Crystals that contain titanium: Poisson's ratio and maximum zone-centre phonon frequency without LO shift

This table holds Poisson's ratio and maximum zone-centre phonon frequency without LO shift for 11 crystals that contain titanium. The values come from PET-OMat-S calculations run in UPET 0.3.1.

```
crystal           Poisson's ratio  max. phonon at Γ, no LO shift (cm⁻¹)
TiSiC2 (P6_3mc)             0.306                                779.58
KBaTi2O6 (Fm-3m)            0.243                                715.14
Ti2VC2N (I4mm)              0.227                                656.39
TiAlWC (P-3m1)              0.221                                652.25
TiV2MoN4 (P3m1)             0.211                                651.96
Ti2PN (R-3m)                0.271                                503.12
TiMnSi2 (P2_1)              0.278                                455.67
TiNi6Si4 (P-6m2)            0.327                                442.05
TiAlAgRu (I-4m2)            0.412                                305.21
Ti3Ta3Al2 (R32)             0.354                                298.75
TiTaRu2 (P2/m)              0.396                                261.74
```

Of all entries, TiAlAgRu has the highest Poisson's ratio (0.412) and TiV2MoN4 the lowest Poisson's ratio (0.211). In most pairs, the crystal with the higher maximum zone-centre phonon frequency without LO shift has the lower Poisson's ratio. An exception appears with TiSiC2 (maximum zone-centre phonon frequency without LO shift 779.58 cm⁻¹, Poisson's ratio 0.306) and TiV2MoN4 (maximum zone-centre phonon frequency without LO shift 651.96 cm⁻¹, Poisson's ratio 0.211): the crystal with the higher maximum zone-centre phonon frequency without LO shift, TiSiC2, has the higher Poisson's ratio. Another case that does not fit is KBaTi2O6 compared with TiAlWC. With 715.14 cm⁻¹, KBaTi2O6 has a higher maximum zone-centre phonon frequency without LO shift than TiAlWC with 652.25 cm⁻¹, and still the Poisson's ratio of KBaTi2O6 (0.243) is higher than that of TiAlWC (0.221). Of the crystals in the table, 3 contain nitrogen. Their mean Poisson's ratio is 0.236, and that of the others is 0.317.